The maximum atomic spin moment, formation energy and band gap on the k-point mesh given here for 13 crystals that contain magnesium are results of PBE+U calculations run in VASP. A gap below 0.1 eV counts as zero.

| crystal | max. spin moment of an atom (μB) | formation energy (eV/atom) | gap on the k-point mesh (eV) |
|---|---|---|---|
| GdMg4Cu (Cmmm) | 6.97 | -0.11 | 0.00 |
| Gd3Mg2Ni6 (Im-3m) | 6.97 | -0.30 | 0.00 |
| Eu5MgSb3 (P6_3/mcm) | 6.82 | -0.82 | 0.00 |
| Ca9EuMg5As10 (Cm) | 6.74 | -1.07 | 0.90 |
| MgCrBi2O6 (R3) | 2.77 | -2.05 | 0.00 |
| MgZn3Cr8O16 (Cm) | 2.93 | -2.36 | 2.97 |
| LaMg3Mn4O12 (Im-3) | 3.39 | -2.48 | 0.00 |
| Mg6MnNiO8 (P4/mmm) | 4.57 | -2.70 | 1.33 |
| BaMg2V2O8 (R-3) | 0.00 | -2.88 | 3.71 |
| K3MgNi2F9 (P4/mmm) | 1.85 | -2.97 | 4.70 |
| K2MgMnF6 (P4/mmm) | 4.65 | -3.30 | 4.19 |
| LiMgCrF6 (P321) | 2.92 | -3.37 | 4.19 |
| Sr2Mg2NiF10 (C2/m) | 1.84 | -3.66 | 5.84 |

Crystals with a higher formation energy tend to have a smaller band gap on the k-point mesh. The tendency does not hold for Ca9EuMg5As10 and LaMg3Mn4O12. Although Ca9EuMg5As10 has a higher formation energy, -1.07 eV/atom against -2.48 eV/atom, its band gap on the k-point mesh of 0.90 eV is larger than the 0.00 eV of LaMg3Mn4O12. Averaged over the 4 crystals that contain fluorine, the formation energy is -3.33 eV/atom. The remaining crystals average -1.64 eV/atom.